This entry collects the surface energy and mean nearest-neighbour distance of 15 films with (11-20) faces. The values are results of MACE-MPA-0 calculations performed with MACE 0.3.16.

```
crystal          crystal structure    film  surface energy (J/m²)  mean nearest-neighbour distance (Å)
Ti(11-20)                   P6/mmm  11.3 Å                   1.84                                2.672
Al2NiAg(11-20)                R-3m   5.6 Å                   1.08                                2.485
VMoN2(11-20)              P6_3/mmc   5.6 Å                   1.79                                1.971
TiV2C2(11-20)                 R-3m   7.3 Å                   2.91                                2.001
Al4GaP5(11-20)                 R3m   7.8 Å                   0.80                                2.335
Al2PN(11-20)                  P3m1  12.2 Å                   0.48                                1.994
VN(11-20)                  WC type   5.4 Å                   2.02                                1.939
HfMoN2(11-20)                P-6m2   5.5 Å                   1.10                                2.087
AlCu(11-20)                   R-3m   6.9 Å                   1.08                                2.558
AlAg(11-20)                   R-3m   8.9 Å                   0.86                                2.692
FeCo(11-20)                WC type   8.7 Å                   2.34                                2.447
MgAlInO4(11-20)                R3m   4.9 Å                   1.15                                1.917
FePd(11-20)                WC type   4.1 Å                   1.64                                2.507
LaNi2Si(11-20)                R-3m   4.0 Å                   1.33                                2.467
MoP(11-20)                 WC type   6.5 Å                   2.29                                2.398
```

- The mean nearest-neighbour distance ranges from 1.917 Å for MgAlInO4(11-20) to 2.692 Å for AlAg(11-20).
- For the crystals listed, knowledge of the surface energy gives little indication of the mean nearest-neighbour distance.
- Although the surface energy of HfMoN2(11-20) (1.10 J/m²) is close to that of AlCu(11-20) (1.08 J/m²), their mean nearest-neighbour distances differ markedly: 2.087 Å against 2.558 Å.